### Results for crystals that contain germanium: mean nearest-neighbour distance and band gap

We calculated mean nearest-neighbour distance and band gap for 13 crystals that contain germanium with PBE in VASP, and the results are collected in the table below. As a rule, band gaps calculated with PBE are smaller than the measured ones. These results say nothing about whether each crystal can be made. A few of them exist only on paper.

| crystal | mean nearest-neighbour distance (Å) | band gap (eV) |
|---|---|---|
| Sc4GeO8 (C2/m) | 1.9898 | 3.21 |
| Si4Ge6SnPb (Pm) | 2.4515 | 0.00 |
| CaHgGeSe3 (P-6) | 2.6464 | 0.67 |
| GeSnPb14 (P-42m) | 2.9629 | 0.00 |
| GeC2N4 (Pn-3m) | 1.2904 | 4.44 |
| LiGeBO4 (I-4) | 1.6025 | 4.49 |
| Ti3GeO8 (P-4m2) | 1.9300 | 2.04 |
| K2Ag2GeSe4 (Fddd) | 2.6563 | 1.09 |
| Ni3PtGe4 (P2_1/m) | 2.3923 | 0.00 |
| Ge5Sn (P3m1) | 2.5229 | 0.00 |
| Hf2TiGeO8 (P1) | 1.9064 | 3.02 |
| Ca2Hg3Ge (R-3m) | 3.1353 | 0.00 |
| Si7Ge3Sn2 (Cm) | 2.4301 | 0.15 |

Averaged over the 4 crystals that contain oxygen, the band gap is 3.19 eV. The others average 0.71 eV. Sorting by band gap mostly sorts by mean nearest-neighbour distance in reverse: crystals with a larger band gap generally show a smaller mean nearest-neighbour distance. K2Ag2GeSe4 and Ni3PtGe4 are a case where it does not hold. K2Ag2GeSe4 has 1.09 eV for band gap and Ni3PtGe4 has 0.00 eV, yet the mean nearest-neighbour distance of K2Ag2GeSe4 is larger, at 2.6563 Å against 2.3923 Å.